Calculated density of states near the Fermi level and shear modulus of crystals that contain carbon

For 18 crystals that contain carbon, the density of states near the Fermi level and shear modulus were calculated in tblite at the GFN1-xTB level and are listed in the table.

```
crystal             DOS within 0.2 eV of the Fermi level (states/eV per atom)  shear modulus (GPa)
Ge4SnC3 (P3m1)                                                           0.13                 43.8
Si4Ge2PbC3 (I-4m2)                                                       0.07                 65.1
Si3Ge3SnC (Cm)                                                           0.12                 40.7
NbSi3C4 (P-4m2)                                                          0.57                 81.3
NbSi3Ge3C (R3m)                                                          1.63                 15.2
Si3Ge2SnC2 (Pmm2)                                                        0.20                 44.8
NbSi4C5 (I-4m2)                                                          0.46                 90.0
Si6SnC (R3m)                                                             0.27                 31.3
Si3SnC4 (Cm)                                                             0.25                114.9
Ge3C (P6_3mc)                                                            0.12                 33.3
Ge3C (R3m)                                                               0.12                 28.9
SiSnC8 (Cm)                                                              0.12                193.0
SiC (Imm2)                                                               0.33                102.2
Si4GeC5 (R3m)                                                            0.19                129.6
Si4GeSnC2 (Pm)                                                           0.31                 51.5
Si4GeC5 (Cm)                                                             0.07                131.6
Si3GeSnC3 (Pmm2)                                                         0.18                 84.8
SiC (R-3m)                                                               0.23                124.9
```

Among the 3 crystals that contain niobium, the density of states near the Fermi level averages 0.89 states/eV per atom. The other crystals average 0.18 states/eV per atom. No clear trend connects the shear modulus with the density of states near the Fermi level here.